The surface energy and work function of 19 films with (11-20) faces were obtained from PBEsol calculations run in SIESTA, and the results are tabulated here.

| crystal | crystal structure | film | surface energy (J/m²) | work function (eV) |
|---|---|---|---|---|
| V2AlC(11-20) | P6_3/mmc | 7.2 Å | 3.30 | 3.5 |
| ZrHfCO(11-20) | R3m | 9.7 Å | 2.92 | 2.8 |
| TaRu(11-20) | R-3m | 7.3 Å | 2.75 | 3.8 |
| NiCu(11-20) | R-3m | 6.2 Å | 2.74 | 4.5 |
| Co2NiMo2Si4(11-20) | P3m1 | 7.5 Å | 2.32 | 4.5 |
| AuPt(11-20) | R-3m | 5.6 Å | 2.16 | 5.1 |
| Co2NiSi6(11-20) | P-3m1 | 7.5 Å | 1.92 | 4.9 |
| Al3NiCu(11-20) | P3m1 | 4.1 Å | 1.74 | 4.5 |
| Al3Ni(11-20) | R-3m | 5.7 Å | 1.55 | 4.1 |
| VGaC2(11-20) | P3m1 | 6.7 Å | 1.43 | 4.0 |
| Ag(11-20) | R-3m | 4.3 Å | 1.33 | 4.3 |
| Y(11-20) | hcp | 9.0 Å | 1.26 | 2.2 |
| Y2Sc2Si3(11-20) | P-6m2 | 7.1 Å | 1.22 | 3.4 |
| LaY2(11-20) | P-6m2 | 5.4 Å | 1.17 | 2.1 |
| Ca2N(11-20) | R-3m | 5.3 Å | 1.14 | 1.3 |
| LiCoSeO(11-20) | R3m | 9.4 Å | 1.06 | 4.4 |
| Li4AlCu2Ag(11-20) | R-3m | 6.4 Å | 1.02 | 3.3 |
| GaCu2Bi(11-20) | P-6m2 | 4.1 Å | 0.79 | 4.1 |
| Ni2SeS(11-20) | P-6m2 | 5.3 Å | 0.76 | 5.0 |

The calculated work function was largest for AuPt(11-20) (5.1 eV) and smallest for Ca2N(11-20) (1.3 eV). Sorting the crystals by surface energy did not bring the work functions into any clear order. Averaged over the 3 crystals that contain yttrium, the work function was 2.6 eV. For the rest it was 4.0 eV.